Crystals of two elements: volume per atom, band gap and bulk modulus

We calculated the volume per atom, band gap and bulk modulus of 6 crystals of two elements. The method was rVV10. The calculations ran in the unnamed plane-wave code. Unlike the other values, the mean atomic mass is fixed by the formula.

```
crystal          volume per atom (Å³)  band gap (eV)  bulk modulus (GPa)  mean atomic mass (u)
TiN (rock salt)                   9.8            0.0              268.87                    31
YIn (CsCl type)                  26.8            0.0               58.00                   102
Ge2Te (P2_1/m)                   29.2            0.0               36.33                    91
Bi2Te3 (R3m)                     36.6            0.2               31.47                   160
PbSe (C2/m)                      32.5            0.0               26.26                   143
Te2C (Pa-3)                      34.8            1.0               10.56                    89
```

The bulk modulus ranges from 10.56 GPa for Te2C to 268.87 GPa for TiN. Crystals with a larger volume per atom mostly have a lower bulk modulus. An exception is Bi2Te3. Its volume per atom of 36.6 Å³ is larger than the 32.5 Å³ of PbSe. Its bulk modulus of 31.47 GPa is higher than the 26.26 GPa of PbSe. 3 crystals in the table contain tellurium. Their mean bulk modulus is 26.12 GPa. The mean for the others is 117.71 GPa.